Here are 6 crystals of space group Pmmm that contain tellurium, each with its formation energy, mean nearest-neighbour distance, lattice parameter b and density. The numbers come from calculations with LDA, run in VASP.

| crystal | formation energy (eV/atom) | mean nearest-neighbour distance (Å) | b (Å) | density (g/cm³) |
|---|---|---|---|---|
| Mg3SiTe | -0.17 | 2.606 | 4.8888 | 2.94 |
| Hg3SiTe | 0.12 | 2.730 | 5.2366 | 10.49 |
| Cd3SiTe | 0.17 | 2.747 | 5.2746 | 6.93 |
| Zn3GeTe | 0.19 | 2.513 | 4.8809 | 6.26 |
| Zn3SiTe | 0.23 | 2.470 | 4.7733 | 5.69 |
| Zn3TeC | 0.38 | 2.163 | 3.8382 | 6.69 |

Cd3SiTe has the largest lattice parameter b in the table. The smallest belongs to Zn3TeC. Whatever crystal comes next by lattice parameter b also comes next by mean nearest-neighbour distance. The two orders are the same. In Zn3SiTe 4.7733 Å, Cd3SiTe 5.2746 Å, Hg3SiTe 5.2366 Å, a single element moves down its group. The lattice parameter b follows no steady trend along the way.